The table below holds calculated values of maximum gap near the Fermi level, change in volume per atom and substitution energy for 8 point defects in crystals that contain oxygen. All of them come from LDA runs in VASP 6.6.1.

| crystal | crystal structure | defect | max. gap near the Fermi level (eV) | change in volume (%) | substitution energy (eV) |
|---|---|---|---|---|---|
| CsAlO2 | Fd-3m | Zn-doped, cell of 32 atoms | 4.4 | 0.341 | 6.62 |
| Al2O3 | R-3 | In-doped, cell of 40 atoms | 5.3 | 3.394 | 5.14 |
| MgO | P4_2/mnm | Fe-doped, cell of 32 atoms | 1.3 | 0.062 | 4.44 |
| Mg2ZnO3 | P-3m1 | Li-doped, +1.2% biaxial strain in the (0001) plane, cell of 24 atoms | 3.4 | −0.373 | 3.26 |
| SiGeO4 | P-42_1m | B-doped, cell of 24 atoms | 3.6 | −0.700 | 2.17 |
| BaZrO3 | cubic perovskite | Ta-doped, cell of 35 atoms | 3.1 | −1.064 | 1.97 |
| GaInO3 | R3c | Ge-doped, cell of 40 atoms | 1.7 | −0.264 | 1.15 |
| MgZn2CdO4 | Pmm2 | In-doped, −3% biaxial strain in the (100) plane, cell of 32 atoms | 0.7 | 0.414 | −0.63 |

In-doped MgZn2CdO4 shows the smallest maximum gap near the Fermi level, 0.7 eV, and In-doped Al2O3 the largest, 5.3 eV. In most pairs of crystals, the one with the higher substitution energy also has the larger maximum gap near the Fermi level. Fe-doped MgO and B-doped SiGeO4 go against this tendency: Fe-doped MgO has the higher substitution energy (4.44 eV against 2.17 eV), yet its maximum gap near the Fermi level is smaller (1.3 eV against 3.6 eV). Crystals that contain magnesium (3 of them) reach a mean maximum gap near the Fermi level of 1.8 eV, against 3.6 eV for the rest. The defects are neutral, and their energies refer to atoms exchanged with the pure elements.